Computed Fermi velocity, lattice parameter a, density and density of states near the Fermi level of crystals of the CsCl type

Here we look at 6 crystals of the CsCl type. For each one the table gives Fermi velocity, lattice parameter a, density and density of states near the Fermi level, calculated with RPBE using GPAW 26.7.0.

```
crystal,mean Fermi velocity (×10⁵ m/s),a (Å),density (g/cm³),DOS within 0.2 eV of the Fermi level (states/eV per atom)
ScRu,4.84,3.2368,7.2,0.994
TiW,4.33,3.1987,11.8,1.725
BSb,13.50,3.2155,6.6,0.490
ScGa,4.16,3.3918,4.9,0.494
AgMo,3.77,3.2408,9.9,1.444
GaCo,2.58,2.9137,8.6,0.643
```

The density is highest for TiW (11.8 g/cm³) and lowest for ScGa (4.9 g/cm³). The density and the density of states near the Fermi level tend to move together. A crystal with a higher density usually has a higher density of states near the Fermi level as well. The tendency does not hold everywhere. Take BSb and ScGa. The density of BSb is 6.6 g/cm³ and that of ScGa is 4.9 g/cm³, so BSb has the higher density. Even so, the density of states near the Fermi level of BSb is lower than that of ScGa, 0.490 states/eV per atom compared with 0.494 states/eV per atom. Volumes calculated with RPBE are usually slightly larger than measured ones, which makes the densities slightly too low.